# Volume per atom and elastic constant C12 for a set of crystals that contain molybdenum

Calculations with SevenNet-0 in SevenNet 0.13.0 give the volume per atom and elastic constant C12 of the 7 crystals that contain molybdenum listed here.

| crystal | structure | volume per atom (Å³) | C12 (GPa) |
|---|---|---|---|
| VMoN2 | R-3m | 9.545 | 338.6 |
| TiVMoN3 | P3m1 | 9.567 | 325.6 |
| MoC | WC type | 10.521 | 258.9 |
| CrMoN2 | P3m1 | 9.732 | 236.9 |
| Ti2MoN3 | P-3m1 | 9.781 | 210.9 |
| TaNbMoP3 | R3 | 15.532 | 117.7 |
| TaMnMoP3 | R3 | 13.816 | 117.0 |

The elastic constant C12 and the volume per atom broadly move in opposite directions: where the elastic constant C12 is higher, the volume per atom is mostly smaller. MoC and CrMoN2 go against this tendency. The elastic constant C12 of MoC is higher (258.9 GPa against 236.9 GPa), while its volume per atom is larger: 10.521 Å³ against 9.732 Å³. Among these crystals, the elastic constant C12 is highest for VMoN2 and lowest for TaMnMoP3, at 338.6 GPa and 117.0 GPa respectively. Taking the 4 crystals that contain nitrogen as a group, their mean elastic constant C12 is 278.0 GPa. The remaining crystals average 164.5 GPa.